This table lists the formation energy and lattice parameter a of 16 crystals of space group Fd-3m that contain oxygen, calculated with SevenNet-0 in SevenNet 0.13.0.

| crystal | formation energy (eV/atom) | a (Å) |
|---|---|---|
| Y2Pb2O7 | -1.88 | 10.81 |
| Ta2Sn2O7 | -2.25 | 10.74 |
| Y2Zr2O7 | -3.44 | 10.60 |
| RbTe2O6 | -1.22 | 10.52 |
| KTe2O6 | -1.20 | 10.49 |
| Pb2As2O7 | -1.05 | 10.47 |
| Os2Bi2O7 | -1.11 | 10.45 |
| NaTe2O6 | -1.10 | 10.43 |
| Lu2Hf2O7 | -3.59 | 10.39 |
| Os2Sb2O7 | -1.05 | 10.23 |
| In2Os2O7 | -1.19 | 10.16 |
| Os2As2O7 | -0.82 | 10.13 |
| Pb2P2O7 | -1.10 | 10.08 |
| Y2Si2O7 | -3.09 | 9.70 |
| Zr2CO | -1.76 | 9.33 |
| SiO2 | -2.83 | 7.46 |

Knowing the formation energy of a crystal here doesn't tell you much about its lattice parameter a. The series NaTe2O6 10.43 Å, KTe2O6 10.49 Å, RbTe2O6 10.52 Å swaps one element for the next one down its group, and each time the lattice parameter a goes up.